Degree of spin polarisation near the Fermi level and maximum atomic spin moment of crystals of space group P3m1

The degree of spin polarisation near the Fermi level and maximum atomic spin moment shown here for 7 crystals of space group P3m1 were obtained by calculation, with PBE as the method and FLEUR MaX-R8.1 as the program. The crystal structures were relaxed beforehand with PBEsol. The mean atomic mass is not a calculated result. It follows directly from the formula.

| crystal | degree of spin polarisation (%) | mean atomic mass (u) | max. spin moment of an atom (μB) |
|---|---|---|---|
| Mn2PBr | 64.6 | 55.19 | 3.719 |
| Co5Ni4Ag | 68.7 | 63.73 | 1.768 |
| CoCuAg | 62.1 | 76.78 | 1.673 |
| CoNiSn | 22.5 | 78.78 | 0.766 |
| CoRu | 1.9 | 80.00 | 1.449 |
| CrCdTeS | 0.6 | 81.02 | 3.132 |
| Co3Rh3Ru2 | 22.4 | 85.96 | 1.851 |

If we compare the degree of spin polarisation near the Fermi level with the mean atomic mass, the one generally rises as the other falls, though not in every case. Co5Ni4Ag does not fit this tendency: its degree of spin polarisation near the Fermi level is higher than that of Mn2PBr (68.7 % against 64.6 %), yet its mean atomic mass is higher (63.73 u against 55.19 u).